**Calculation of density and volume per atom for crystals of four elements**

For 17 crystals of four elements, the density and volume per atom were calculated with rev-vdW-DF2 using Quantum ESPRESSO 7.5, and the values are given below.

\begin{tabular}{lrrr}
\hline
crystal & structure & density (g/cm³) & volume per atom (Å³) \\
\hline
ZrSi3Ge2C2 & P3m1 & 4.709 & 15.20 \\
Mg2CuGeO4 & Cm & 4.961 & 10.41 \\
GeSnSeS & P2\_1/m & 5.190 & 24.19 \\
Cd2Si2As3I3 & Cm & 5.415 & 27.19 \\
Al2TlAsC & P4mm & 5.527 & 20.75 \\
Ga3SbTe4Se2 & Pm & 5.890 & 28.17 \\
Ge2BiSb3Te8 & Cm & 6.544 & 31.55 \\
MoSn3Te4Se4 & P3m1 & 6.602 & 26.79 \\
GaBi2SbTe6 & Cm & 7.023 & 32.51 \\
Hf3TiTe6Se2 & P3m1 & 7.399 & 28.18 \\
WMoP2I2 & Pmc2\_1 & 7.410 & 22.24 \\
ReMoP2I2 & Pmc2\_1 & 7.504 & 22.05 \\
Ge3Sn2Pb4C3 & P3m1 & 7.691 & 23.75 \\
NbW2MoSe8 & Pmm2 & 7.872 & 20.89 \\
Hf2W2Te7Se & P3m1 & 8.651 & 27.14 \\
W3MoTe4Se4 & P3m1 & 8.857 & 23.03 \\
Pt4Te5SeS2 & P3m1 & 9.307 & 23.22 \\
\hline
\end{tabular}

The values show no evident connection between the density and the volume per atom. Density is obtained as the mean atomic mass divided by the volume per atom. With the mass in u and the volume in Å³, the quotient is multiplied by 1.6605 to give g/cm³. The highest density in the table is found for Pt4Te5SeS2 (9.307 g/cm³), the lowest for ZrSi3Ge2C2 (4.709 g/cm³). The mean density is 8.197 g/cm³ for the 4 crystals that contain tungsten and 6.443 g/cm³ for all others.